Results for crystals of two elements: volume per atom, minimum optical phonon frequency and density

For 12 crystals of two elements I calculated the volume per atom, minimum optical phonon frequency and density with PET-MAD-S 1.6, using UPET, and the following table sets out the results. I have included the mean atomic mass, but it was not calculated in the same sense as the other columns. It comes from the formula alone.

| crystal | volume per atom (Å³) | min. optical phonon at Γ (cm⁻¹) | density (g/cm³) | mean atomic mass (u) |
|---|---|---|---|---|
| GaSb (I-4m2) | 23.438 | 75.03 | 6.78 | 95.74 |
| PdSe2 (Pa-3) | 20.486 | 68.99 | 7.14 | 88.12 |
| Si7Ge (Cm) | 20.452 | 102.64 | 2.73 | 33.65 |
| AuP2 (P2_1/c) | 19.101 | 44.29 | 7.50 | 86.31 |
| Ag2O (Pn-3m) | 18.021 | 41.69 | 7.12 | 77.25 |
| Si7C (P3m1) | 17.594 | 98.95 | 2.46 | 26.08 |
| Li3Al (I4/mmm) | 16.987 | 228.04 | 1.17 | 11.95 |
| Cu3Bi (Fm-3m) | 15.900 | 63.71 | 10.43 | 99.90 |
| PdPt4 (R-3m) | 15.309 | 29.86 | 19.24 | 177.35 |
| TiCu (P4/nmm) | 14.138 | 175.85 | 6.54 | 55.71 |
| Cu3Pt2 (R-3m) | 13.316 | 48.82 | 14.49 | 116.16 |
| SiO2 (P3_121) | 12.646 | 125.74 | 2.63 | 20.03 |

On the whole, crystals with a higher density have a lower minimum optical phonon frequency, though the rule is not strict. Not every pair fits. For Cu3Bi and Ag2O the density is 10.43 g/cm³ and 7.12 g/cm³, the minimum optical phonon frequency 63.71 cm⁻¹ and 41.69 cm⁻¹, so Cu3Bi has the higher minimum optical phonon frequency in spite of its higher density. TiCu and Si7C break the tendency too. I get a higher density for TiCu (6.54 g/cm³, compared with 2.46 g/cm³ for Si7C), but the minimum optical phonon frequency of TiCu is higher, at 175.85 cm⁻¹ compared with 98.95 cm⁻¹.